This table contains the band gap, electron affinity and ionisation energy of 9 films with (11-20) faces. All values were obtained from calculations with PBEsol in VASP.

| crystal | crystal structure | film | band gap (eV) | electron affinity (eV) | ionisation energy (eV) |
|---|---|---|---|---|---|
| Ga2AsP(11-20) | R3m | 5.9 Å | 0.2 | 5.0 | 5.18 |
| GaTlAsP(11-20) | R3m | 6.2 Å | 0.4 | 4.7 | 5.05 |
| Ge2SnSe3(11-20) | P3m1 | 4.0 Å | 1.0 | 3.9 | 4.83 |
| ScInPN(11-20) | R3m | 5.6 Å | 1.0 | 3.9 | 4.86 |
| Y2ScAlN4(11-20) | – | 8 Å, Al at the surface | 1.5 | 2.0 | 3.48 |
| Al2AsP(11-20) | P3m1 | 15.7 Å | 1.5 | 3.9 | 5.43 |
| ZnCdTeSe(11-20) | P3m1 | 8.6 Å | 1.7 | 3.9 | 5.57 |
| AgBiS2(11-20) | R-3m | 8.3 Å | 1.7 | 3.5 | 5.22 |
| YTeF(11-20) | R-3m | 4.1 Å | 1.9 | 3.8 | 5.73 |

Among these crystals, the band gap is largest for YTeF(11-20) (1.9 eV) and smallest for Ga2AsP(11-20) (0.2 eV). Crystals with a larger electron affinity tend to have a smaller band gap, although the relation is not strict.

ZnCdTeSe(11-20) departs from this tendency: its electron affinity is larger than that of Y2ScAlN4(11-20) (3.9 eV against 2.0 eV), yet its band gap is larger (1.7 eV against 1.5 eV). Averaged over the 4 crystals that contain phosphorus, the band gap is 0.8 eV. For the others, the mean is 1.6 eV.